### Crystals of space group P3m1: minimum direct gap, longitudinal speed of sound and elastic constant C44

For 7 crystals of space group P3m1, the minimum direct gap, longitudinal speed of sound and elastic constant C44 given here were calculated with PBEsol, using GPAW 26.7.0.

```
crystal,minimum direct gap (eV),longitudinal speed of sound (km/s),C44 (GPa)
AlAgS2,1.9,5.4,24.2
MgZn2SeS2,1.7,5.1,18.6
LiInS2,0.6,4.1,10.1
Mg2CdTe2Se,1.1,3.7,11.8
Sn2PbTe2Se,0.2,3.5,49.8
MgZnCdTe3,1.0,3.5,12.8
ZnCd2Te2Se,0.3,3.4,14.6
```

Taken as a whole, the data suggest that a higher longitudinal speed of sound is usually accompanied by a larger minimum direct gap. An exception is LiInS2 compared with Mg2CdTe2Se: its longitudinal speed of sound is higher, 4.1 km/s against 3.7 km/s, yet its minimum direct gap, 0.6 eV, is smaller than the 1.1 eV of Mg2CdTe2Se.

Of the crystals listed, 3 contain sulfur. Their minimum direct gap averages 1.4 eV, while the remaining crystals average 0.7 eV. The minimum direct gap ranges from 0.2 eV for Sn2PbTe2Se to 1.9 eV for AlAgS2.

These results do not indicate whether every crystal listed can be prepared. Some of them have not been made and exist only in calculations.